### The Fermi velocities of crystals that contain molybdenum

Here the calculated Fermi velocities are shown for 8 crystals that contain molybdenum. The values come from PBE+SOC calculations carried out in FLEUR MaX-R8.1. The calculations start from structures that were relaxed earlier with PBEsol. The mean atomic mass in the table is not a result of the calculations. It follows directly from the chemical formula.

| crystal | structure | mean Fermi velocity (×10⁵ m/s) | mean atomic mass (u) |
|---|---|---|---|
| TiMoC2 | P-3m1 | 3.08 | 42 |
| VMoC2 | P-3m1 | 3.07 | 43 |
| CrMoC2 | P-3m1 | 2.92 | 43 |
| WMoC2 | P-3m1 | 3.34 | 76 |
| NbMo2 | I4/mmm | 7.49 | 95 |
| HfTiMo2 | P2/m | 4.07 | 105 |
| WMo3 | P2/m | 7.08 | 118 |
| IrMo | R-3m | 5.98 | 144 |

At 7.49 ×10⁵ m/s, the Fermi velocity of NbMo2 is the highest in this set, while CrMoC2 has the lowest Fermi velocity, 2.92 ×10⁵ m/s. As a general tendency, the Fermi velocity and the mean atomic mass rise together: crystals whose Fermi velocity is higher usually have a higher mean atomic mass. This does not hold for NbMo2 and IrMo. Although NbMo2 has the higher Fermi velocity of the two (7.49 ×10⁵ m/s against 5.98 ×10⁵ m/s), its mean atomic mass is lower, at 95 u against 144 u. Among the crystals, 4 contain carbon. Their mean Fermi velocity is 3.10 ×10⁵ m/s, compared with 6.16 ×10⁵ m/s for the remaining ones.